## Crystals of space group P-4m2 compared by formation energy and volume per atom

The table lists the formation energy and volume per atom of 9 crystals of space group P-4m2. All values were calculated with PBEsol in the unnamed plane-wave code.

| crystal | formation energy (eV/atom) | volume per atom (Å³) |
|---|---|---|
| Al2O3 | −2.42 | 10.22 |
| Y2AgAuSb4 | −0.70 | 23.34 |
| Sm2AgAuSb4 | −0.69 | 24.17 |
| Hf2CuAuSi4 | −0.51 | 15.55 |
| Nb5MnGe2 | −0.31 | 15.71 |
| Al2SbP | −0.28 | 24.48 |
| Ga2SbP | −0.19 | 24.06 |
| In2SbP | −0.09 | 29.76 |
| GaInSb2 | −0.08 | 31.52 |

In this table, the formation energy tends to be higher where the volume per atom is larger. Y2AgAuSb4 has a larger volume per atom than Hf2CuAuSi4, at 23.34 Å³ against 15.55 Å³. Yet its formation energy is lower, at −0.70 eV/atom against −0.51 eV/atom. The highest formation energy here is −0.08 eV/atom, for GaInSb2. The lowest is −2.42 eV/atom, for Al2O3. Split the table into the 6 crystals that contain antimony and the rest. The mean formation energy is −0.34 eV/atom for the first group and −1.08 eV/atom for the second. In the series Al2SbP −0.28 eV/atom, Ga2SbP −0.19 eV/atom, In2SbP −0.09 eV/atom, one element moves down its group of the periodic table. The formation energy rises at each step. The calculations say nothing about whether these crystals can be made. Some have only been computed.